Calculated volume per atom, band gap, formation energy and effective electron mass for 7 crystals of space group P-6m2 that contain selenium (PBEsol, the unnamed code).

| crystal | volume per atom (Å³) | band gap (eV) | formation energy (eV/atom) | electron mass (mₑ) |
|---|---|---|---|---|
| Pb6TeSe5 | 35.959 | 0.8 | −0.39 | 0.207 |
| Pb4Se3S | 34.052 | 1.0 | −0.41 | 0.235 |
| Pb6SeS5 | 31.856 | 1.2 | −0.46 | 0.269 |
| Mg4As2Se | 27.071 | 0.5 | −0.58 | 0.113 |
| Mg2TeSe | 23.047 | 1.1 | −1.01 | 0.322 |
| La2HSe2F | 19.737 | 1.6 | −2.29 | 0.374 |
| La2HSeSF | 18.942 | 1.7 | −2.34 | 0.405 |

La2HSeSF has the largest band gap, at 1.7 eV. Mg4As2Se has the smallest, at 0.5 eV. In crystals whose effective electron mass is larger, the band gap is mostly larger. Compare Mg2TeSe with Pb6SeS5: Mg2TeSe has the larger effective electron mass (0.322 mₑ against 0.269 mₑ) but the smaller band gap (1.1 eV against 1.2 eV). Calculated with PBEsol, band gaps usually come out smaller than in measurement.